## Calculated volume per atom and density of states near the Fermi level of crystals of space group I4/mcm

Calculated values of volume per atom and density of states near the Fermi level are given below for 7 crystals of space group I4/mcm. All were obtained with r2SCAN in VASP.

```
crystal  volume per atom (Å³)  DOS within 0.2 eV of the Fermi level (states/eV per atom)
RbN3                   30.998                                                        1.4
Th2In                  30.847                                                        1.0
AgAuI2                 28.163                                                        0.5
CsAgF3                 17.468                                                        0.2
Ta2Rh                  17.029                                                        0.7
Ti2Rh                  16.518                                                        1.4
Mo2B                   12.184                                                        0.7
```

For the crystals listed, the density of states near the Fermi level shows no clear dependence on the volume per atom. Values of the volume per atom range from 12.184 Å³ for Mo2B to 30.998 Å³ for RbN3.